Calculated mean nearest-neighbour distance, Fermi velocity and transverse speed of sound of crystals of space group P4/mmm

GPAW calculations with LDA supplied the mean nearest-neighbour distance, Fermi velocity and transverse speed of sound of the 8 crystals of space group P4/mmm tabulated below. Unlike the other columns, the mean atomic mass requires no calculation beyond the formula.

```
crystal,mean nearest-neighbour distance (Å),mean atomic mass (u),mean Fermi velocity (×10⁵ m/s),transverse speed of sound (km/s)
ZrVC2,2.17,42,4.101,5.4
TiTaC2,2.17,63,6.860,4.8
ZrTaCN,2.23,75,8.952,4.3
HfTaC2,2.24,96,7.867,4.0
Al2CoCu,2.45,44,4.576,3.6
VPd,2.63,79,3.944,3.4
ZrHfGe2,2.67,104,4.261,2.4
Ta3Nb,2.81,159,5.263,2.0
```

In most cases, a crystal whose transverse speed of sound is higher has a smaller mean nearest-neighbour distance. Split by whether they contain carbon, the crystals give mean transverse speeds of sound of 4.6 km/s for the 4 that do and 2.9 km/s for the others. The transverse speed of sound ranges from 2.0 km/s for Ta3Nb to 5.4 km/s for ZrVC2.